Calculations with PBE in VASP give the formation energy and density of states near the Fermi level for the 18 crystals of space group P4/mmm in the table below. The mean atomic mass is not a result of the calculations. It follows directly from the formula of each crystal.

```
crystal    formation energy (eV/atom)  mean atomic mass (u)  DOS within 0.2 eV of the Fermi level (states/eV per atom)
Al2PtRh                       -0.9957                 87.99                                                        0.4
MgAlNi6C2                     -0.2152                 42.75                                                        0.6
Mn6InGeC2                     -0.0822                 54.11                                                        0.8
Rb4Cd2CS2                      0.0753                 71.42                                                        0.7
CdFeCo2                        0.1316                 71.53                                                        0.9
AlPt5P                        -0.6162                147.62                                                        0.1
Ca2TiMoO6                     -2.7321                 32.00                                                        0.3
CoPdRu2                        0.2064                 91.87                                                        1.4
SrCaFe2O6                     -1.9759                 33.54                                                        0.2
BaGa4Cu3                      -0.1941                 75.86                                                        0.5
MnCo3                          0.0756                 57.93                                                        1.0
Cu2PbPN                        0.5130                 75.85                                                        0.7
Mg2SnPCl3                     -1.0198                 43.52                                                        0.1
K2OsMoO6                      -1.6663                 46.04                                                        0.3
Zn4As2S                        0.0106                 63.35                                                        0.3
TiVPb2O6                      -2.0860                 60.92                                                        0.2
BaZr3O6                       -2.7300                 50.70                                                        0.6
NbWSiC                         0.3684                 79.21                                                        0.6
```

In most of the table, the formation energy grows with the density of states near the Fermi level, so that a higher density of states near the Fermi level tends to come with a higher formation energy. BaZr3O6 and AlPt5P go against the tendency. Although the density of states near the Fermi level of BaZr3O6 is higher (0.6 states/eV per atom versus 0.1 states/eV per atom), its formation energy is lower than that of AlPt5P (-2.7300 eV/atom versus -0.6162 eV/atom). Of all the crystals in the table, Cu2PbPN has the highest formation energy, 0.5130 eV/atom, and Ca2TiMoO6 the lowest, -2.7321 eV/atom.